For 13 crystals that contain oxygen, the band gap and formation energy shown below come from calculations with LDA, run in GPAW.

```
crystal      structure  band gap (eV)  formation energy (eV/atom)
Fe2O3             R-3c           0.00                       −1.58
LiNbO2        P6_3/mmc           1.69                       −2.77
SiO2          P4_32_12           5.54                       −3.03
SiO2                Cc           5.56                       −3.03
Hf2NbIrO8         Cmm2           0.34                       −2.94
ZnCoO2            P3m1           0.00                       −1.17
BaCaPt3O8          R3m           0.47                       −1.62
LiO        zinc blende           0.00                       −0.85
CdO        zinc blende           0.00                       −1.17
LiGaO2          Pna2_1           3.19                       −2.23
BaW2PbO8           I-4           3.52                       −2.59
Ga2O3             C2/m           2.09                       −2.14
Sr2TiSnO6        Fm-3m           3.26                       −3.06
```

By and large, the larger the band gap, the lower the formation energy. Not every pair fits. With a band gap of 3.19 eV, LiGaO2 is ahead of Hf2NbIrO8 at 0.34 eV, but its formation energy of −2.23 eV/atom is higher than the −2.94 eV/atom of Hf2NbIrO8.